# Crystals of space group R3m: volume per atom, effective hole mass, minimum direct gap and effective electron mass

The table below lists the volume per atom, effective hole mass, minimum direct gap and effective electron mass of 11 crystals of space group R3m, all calculated with rev-vdW-DF2 in CP2K.

```json
[
  {"crystal": "SiGeP2", "volume per atom (Å³)": 23.5, "hole mass (mₑ)": 0.482, "minimum direct gap (eV)": 1.56, "electron mass (mₑ)": 0.37},
  {"crystal": "ZnPb3Se3S", "volume per atom (Å³)": 32.6, "hole mass (mₑ)": 0.547, "minimum direct gap (eV)": 1.29, "electron mass (mₑ)": 0.53},
  {"crystal": "SiSnP2", "volume per atom (Å³)": 26.2, "hole mass (mₑ)": 0.422, "minimum direct gap (eV)": 1.24, "electron mass (mₑ)": 0.31},
  {"crystal": "ScInN2", "volume per atom (Å³)": 15.3, "hole mass (mₑ)": 0.514, "minimum direct gap (eV)": 0.89, "electron mass (mₑ)": 0.18},
  {"crystal": "ScGeBiTe4", "volume per atom (Å³)": 31.5, "hole mass (mₑ)": 0.226, "minimum direct gap (eV)": 0.83, "electron mass (mₑ)": 0.51},
  {"crystal": "HgPb4Te4Se", "volume per atom (Å³)": 33.5, "hole mass (mₑ)": 0.853, "minimum direct gap (eV)": 0.75, "electron mass (mₑ)": 0.22},
  {"crystal": "CdPb4Te4Se", "volume per atom (Å³)": 33.2, "hole mass (mₑ)": 0.261, "minimum direct gap (eV)": 0.72, "electron mass (mₑ)": 0.17},
  {"crystal": "AlIn4P5", "volume per atom (Å³)": 25.3, "hole mass (mₑ)": 0.141, "minimum direct gap (eV)": 0.67, "electron mass (mₑ)": 0.06},
  {"crystal": "Hf2GeN4", "volume per atom (Å³)": 12.3, "hole mass (mₑ)": 0.870, "minimum direct gap (eV)": 0.62, "electron mass (mₑ)": 0.16},
  {"crystal": "Al7Sb3As4", "volume per atom (Å³)": 26.3, "hole mass (mₑ)": 0.255, "minimum direct gap (eV)": 0.52, "electron mass (mₑ)": 0.09},
  {"crystal": "Zn2Cd2Te3Se", "volume per atom (Å³)": 31.1, "hole mass (mₑ)": 0.139, "minimum direct gap (eV)": 0.31, "electron mass (mₑ)": 0.05}
]
```

Of all entries, HgPb4Te4Se has the largest volume per atom at 33.5 Å³, and Hf2GeN4 has the smallest volume per atom at 12.3 Å³. For these crystals, effective electron mass and volume per atom do not follow each other in any clear way. The 4 crystals that contain selenium have a mean volume per atom of 32.6 Å³. The rest average 22.9 Å³.